### Computed degree of spin polarisation near the Fermi level, longitudinal speed of sound and maximum atomic spin moment for a set of crystals of two elements

The degree of spin polarisation near the Fermi level, longitudinal speed of sound and maximum atomic spin moment in this table belong to 6 crystals of two elements and result from calculations with r2SCAN in the unnamed plane-wave code. The formula alone fixes the mean atomic mass, so this column does not come from the calculations.

| crystal | mean atomic mass (u) | degree of spin polarisation (%) | longitudinal speed of sound (km/s) | max. spin moment of an atom (μB) |
|---|---|---|---|---|
| Fe3As (P6_3/mmc) | 60.6 | 30.3 | 5.0 | 2.79 |
| MnB (I4_1/amd) | 32.9 | 3.3 | 8.9 | 2.33 |
| Co7Ni2 (P-31m) | 58.9 | 71.0 | 6.2 | 2.01 |
| TaCo5 (C2/m) | 79.3 | 51.6 | 5.3 | 1.77 |
| Ni7Cu (Fm-3m) | 59.3 | 75.6 | 6.1 | 0.81 |
| LiNi8 (I4/mmm) | 52.9 | 75.5 | 5.9 | 0.74 |

The longitudinal speed of sound is highest for MnB, at 8.9 km/s, and lowest for Fe3As, at 5.0 km/s. The longitudinal speed of sound and the mean atomic mass mostly move in opposite directions: where the longitudinal speed of sound is higher, the mean atomic mass is usually lower. Co7Ni2 does not fit this tendency: its longitudinal speed of sound is higher than that of LiNi8 (6.2 km/s against 5.9 km/s), yet its mean atomic mass is higher, 58.9 u against 52.9 u.